**Calculated minimum direct gap and ionisation energy of films with (010) faces**

We ran vdW-DF-cx calculations in SIESTA 5.4.2 for 7 films with (010) faces. The table shows the resulting minimum direct gap and ionisation energy. Before the calculations, the structures were relaxed with PBEsol.

```
crystal         crystal structure    film  minimum direct gap (eV)  ionisation energy (eV)
ZrO2(010)                  P2_1/c  10.4 Å                      2.3                     3.5
ZnGeN2(010)                Pna2_1  16.0 Å                      1.8                     5.9
Mg2Be4P3N(010)                 Cm   7.0 Å                      1.6                     4.8
Cs2RbKS6(010)                  Cm  11.4 Å                      1.5                     4.1
TaVO5(010)                 P2_1/m   9.3 Å                      1.1                     6.1
NbNO(010)                  P2_1/c   7.5 Å                      1.0                     3.1
Ga4SbAs3(010)                  Cm   6.1 Å                      0.7                     5.1
```

We see no clear link between the ionisation energy and the minimum direct gap here. The ionisation energy is highest for TaVO5(010), with 6.1 eV, and lowest for NbNO(010), with 3.1 eV.